# Density of states near the Fermi level and defect formation energy of point defects in crystals that contain tin

This entry recorded the density of states near the Fermi level and defect formation energy of 10 point defects in crystals that contain tin. All values were calculated at the r2SCAN level with VASP.

```
crystal,crystal structure,defect,DOS within 0.4 eV of the Fermi level (states/eV per atom),defect formation energy (eV)
Ca2Ge2Sn,P4/mbm,"Sn-on-Ca antisite, cell of 30 atoms",0.38,2.65
ScAgSn,P-62m,"Sc vacancy, cell of 26 atoms",0.37,2.63
SiGeSn2,P3m1,"Ge vacancy (next to 3 Si and 1 Sn), cell of 31 atoms",0.20,1.96
Pd9Sn2Bi,P4/mmm,"Sn-on-Pd antisite (site 3 of 4), cell of 24 atoms",0.52,1.94
Si4Ge3SnC2,Cm,"C vacancy (next to 2 Si), cell of 29 atoms",0.14,1.27
Si5Ge2SnC4,Cm,"Ge vacancy (next to 4 Si), cell of 23 atoms",0.12,0.72
CuSn,NiAs type,"Cu vacancy, cell of 31 atoms",0.30,0.51
SiGe4Sn,P3m1,"Sn-on-Ge antisite (next to 3 Ge and 1 Sn), cell of 24 atoms",0.05,0.14
Si2GeSnC2,P3m1,"Si-on-Ge antisite (site 2 of 2), cell of 36 atoms",0.09,-0.26
Si3Ge3SnC,Pmm2,"Si-on-Sn antisite, cell of 32 atoms",0.11,-0.58
```

The highest defect formation energy was calculated for the Sn-on-Ca antisite in Ca2Ge2Sn, at 2.65 eV, and the lowest defect formation energy for the Si-on-Sn antisite in Si3Ge3SnC, at -0.58 eV. The table showed a tendency for crystals of higher defect formation energy to have a higher density of states near the Fermi level. Not every crystal followed this tendency. The Sc vacancy in ScAgSn, with a defect formation energy of 2.63 eV, had a higher defect formation energy than the Sn-on-Pd antisite in Pd9Sn2Bi (1.94 eV), yet its density of states near the Fermi level of 0.37 states/eV per atom was lower than the 0.52 states/eV per atom of the Sn-on-Pd antisite in Pd9Sn2Bi. The defect formation energy was almost equal for the Ge vacancy in SiGeSn2 (1.96 eV) and the Sn-on-Pd antisite in Pd9Sn2Bi (1.94 eV), whereas the density of states near the Fermi level was distinctly different (0.20 states/eV per atom and 0.52 states/eV per atom). Taken separately, the 6 crystals that contain silicon averaged 0.54 eV in defect formation energy, while the others averaged 1.93 eV.

Each defect was neutral, and its energy was referred to atoms exchanged with the pure elements.